Band gap, Poisson's ratio and shear modulus of crystals that contain selenium

For 13 crystals that contain selenium, the band gap, Poisson's ratio and shear modulus are given in the following table. The values were obtained from calculations with PBE in CP2K 2026.2. The mean atomic mass is not calculated in the same way as the other columns. It is obtained from the formula alone.

| crystal | structure | band gap (eV) | mean atomic mass (u) | Poisson's ratio | shear modulus (GPa) |
|---|---|---|---|---|---|
| Ge2SeS | R-3m | 0.000 | 64.1 | 0.1940 | 47.10 |
| GeSnSeS | P4/mmm | 0.000 | 75.6 | 0.2457 | 33.48 |
| Pb3Se2S | P-3m1 | 0.300 | 135.3 | 0.2564 | 28.71 |
| ZnAl2Se4 | I-4 | 2.139 | 62.2 | 0.2356 | 25.53 |
| Pb2SeS | Pmn2_1 | 0.322 | 131.4 | 0.2578 | 24.95 |
| Sr2TeSe | P4/mmm | 2.170 | 95.5 | 0.2298 | 24.67 |
| ZnSnTeSe | R3m | 0.252 | 97.7 | 0.2680 | 18.23 |
| Pb2SeS | Cm | 0.321 | 131.4 | 0.2585 | 16.17 |
| HgCdSe2 | R3m | 0.000 | 117.7 | 0.3558 | 14.08 |
| HgCdSe2 | Pmn2_1 | 0.000 | 117.7 | 0.3558 | 14.05 |
| Cd3Te2Se | P3m1 | 0.211 | 111.9 | 0.3387 | 13.45 |
| Pb6Te2Se3S | Cm | 0.342 | 147.3 | 0.2723 | 13.35 |
| Rb2SeBr6 | Fm-3m | 1.611 | 81.0 | 0.2699 | 5.46 |

- When the crystals are compared in pairs, the one with the higher Poisson's ratio usually has the lower shear modulus.
- An exception to this tendency is formed by HgCdSe2 (R3m) and Rb2SeBr6. The Poisson's ratio of HgCdSe2 (R3m) is higher (0.3558 against 0.2699), yet its shear modulus (14.08 GPa) is higher than that of Rb2SeBr6 (5.46 GPa).
- Another exception is seen when Pb3Se2S is compared with Sr2TeSe. Although the Poisson's ratio of Pb3Se2S is higher (0.2564 versus 0.2298), the shear modulus of Pb3Se2S is higher, with 28.71 GPa against 24.67 GPa.